Using the unnamed code at the r2SCAN level, we calculated the volume per atom, lattice parameter c and density of 8 crystals of space group Aem2. The results are tabulated below. The calculations do not produce the mean atomic mass, which is determined by the formula of each crystal. The calculations cannot confirm that all of these crystals can be made. Some have so far been described only on paper.

| crystal | volume per atom (Å³) | c (Å) | mean atomic mass (u) | density (g/cm³) |
|---|---|---|---|---|
| Hf3TaSiC | 15.964 | 8.7382 | 126.09 | 13.115 |
| CdCu2SnTe4 | 30.426 | 12.3836 | 108.58 | 5.926 |
| ZrCdCu2Te4 | 30.343 | 12.4691 | 105.14 | 5.754 |
| CdCu2SiSe4 | 22.814 | 11.3618 | 72.93 | 5.309 |
| Al3In3Sb2AsP3 | 25.978 | 11.6582 | 69.73 | 4.457 |
| TiZnCu2Se2S2 | 20.451 | 10.9165 | 57.80 | 4.693 |
| CdCu2SiS4 | 19.465 | 10.8214 | 49.48 | 4.221 |
| YMgScO4 | 11.782 | 11.2764 | 31.74 | 4.473 |

The volume per atom ranges from 11.782 Å³ for YMgScO4 to 30.426 Å³ for CdCu2SnTe4. Crystals with a larger volume per atom generally have a larger lattice parameter c as well, although the trend is not without exceptions. CdCu2SiS4 and YMgScO4 go against this tendency. CdCu2SiS4 has the larger volume per atom (19.465 Å³ against 11.782 Å³), yet its lattice parameter c is smaller (10.8214 Å against 11.2764 Å). The mean volume per atom is 25.762 Å³ among the 4 crystals that contain cadmium and 18.544 Å³ among the rest.